Computed maximum shift of a host atom and gap between filled and empty levels across point defects in crystals that contain tellurium

This table brings together the maximum shift of a host atom and gap between filled and empty levels of 7 point defects in crystals that contain tellurium. The numbers come from calculations with PBEsol in VASP.

| crystal | crystal structure | defect | max. shift of a host atom (Å) | gap between filled and empty levels (eV) |
|---|---|---|---|---|
| W3TeS5 | – | W vacancy (next to 5 S and 1 Te), sheet, cell of 26 atoms | 0.582 | 0.08 |
| BiSbTe3 | – | Te-on-Bi antisite, sheet, cell of 20 atoms | 0.454 | 0.00 |
| ZnTe | P6_222 | Te vacancy, cell of 23 atoms | 1.651 | 0.43 |
| Mg2ZnCdTe4 | Pm | Te vacancy (next to 1 Cd, 1 Mg and 2 Zn), cell of 31 atoms | 1.345 | 1.39 |
| CaTe | rock salt | F interstitial, cell of 33 atoms | 0.333 | 0.00 |
| Be4TeSe3 | P-43m | Be interstitial, cell of 33 atoms | 1.146 | 0.60 |
| HgCdTe2 | P-4m2 | Hg-on-Cd antisite, cell of 32 atoms | 0.006 | 0.00 |

The largest maximum shift of a host atom belongs to the Te vacancy in ZnTe and the smallest maximum shift of a host atom to the Hg-on-Cd antisite in HgCdTe2, with 1.651 Å and 0.006 Å respectively. Crystals with a larger maximum shift of a host atom mostly have a larger gap between filled and empty levels as well, though the trend is not strict. Not every crystal fits, though. The Te vacancy in ZnTe has a maximum shift of a host atom of 1.651 Å against 1.345 Å for the Te vacancy in Mg2ZnCdTe4, but its gap between filled and empty levels, at 0.43 eV, is smaller than the 1.39 eV of the Te vacancy in Mg2ZnCdTe4.